Calculated maximum atomic spin moment and gap between filled and empty levels for point defects in crystals that contain oxygen

For 12 point defects in crystals that contain oxygen I give here the maximum atomic spin moment and gap between filled and empty levels. The values come from my own calculations with DD-RSH-CAM, run in the unnamed code. The structures used here had been relaxed beforehand with r2SCAN, not with the method of the calculations themselves.

| crystal | crystal structure | defect | max. spin moment of an atom (μB) | gap between filled and empty levels (eV) |
|---|---|---|---|---|
| Al2O3 | C2/m | Cd-doped, cell of 40 atoms | 0.8 | 3.46 |
| ScHfTaO6 | P4_2nm | Sc vacancy, cell of 35 atoms | 0.6 | 0.00 |
| GeNi2O4 | spinel | Li-doped, cell of 28 atoms | 1.8 | 0.00 |
| ScNbO4 | P2/c | Ca-doped, cell of 24 atoms | 0.5 | 1.50 |
| SrSnO3 | Imma | V-doped, cell of 30 atoms | 0.9 | 5.51 |
| Zn2GaNO2 | Cmc2_1 | Cd-doped, cell of 36 atoms | 0.4 | 1.80 |
| ZrO2 | Pca2_1 | Y-doped, cell of 24 atoms | 0.5 | 2.68 |
| Ca2VO3 | C2/m | O vacancy (next to 3 Ca and 3 V), cell of 47 atoms | 2.5 | 3.08 |
| Bi2SeO2 | I4/mmm | 6.25% Ru | 3.6 | 1.19 |
| LaNbO4 | I4_1/a | Ge-doped, cell of 48 atoms | 0.2 | 1.12 |
| LaAlO3 | R-3c | Cu-doped, cell of 70 atoms | 1.4 | 5.03 |
| SrSiO3 | C2/c | Ga-doped, cell of 30 atoms | 0.8 | 3.75 |

I find no clear connection between maximum atomic spin moment and gap between filled and empty levels among these crystals.